Here we collect the formation energy, density and mean nearest-neighbour distance of 9 crystals of space group P6_3/mmc. Every value was calculated with PET-OMat-S, using UPET.

```
crystal   formation energy (eV/atom)  density (g/cm³)  mean nearest-neighbour distance (Å)
ZrIr3                         −0.704             17.5                               2.7778
TaW2C2                        −0.065             15.0                               2.1454
LiAg3                         −0.153              8.0                               2.8661
Zr2GaFe3                      −0.378              7.8                               2.6011
Zr2SnC                        −0.843              7.1                               2.5148
Nb2BP                         −0.803              6.6                               2.3695
TiCuN2                        −0.319              5.9                               2.1125
V2PC                          −0.710              5.4                               2.1604
Cr2AlC                        −0.215              5.3                               2.1372
```

Knowing the formation energy of a crystal here tells you little about its density. Looking down the formation energy column, the largest value belongs to TaW2C2 (−0.065 eV/atom) and the smallest to Zr2SnC (−0.843 eV/atom). Taking the 3 crystals that contain zirconium on their own, their formation energy averages −0.642 eV/atom. For the remaining crystals the mean is −0.378 eV/atom. ZrIr3 and V2PC are almost twins in formation energy (−0.704 eV/atom and −0.710 eV/atom) but not in density, where they reach 17.5 g/cm³ and 5.4 g/cm³.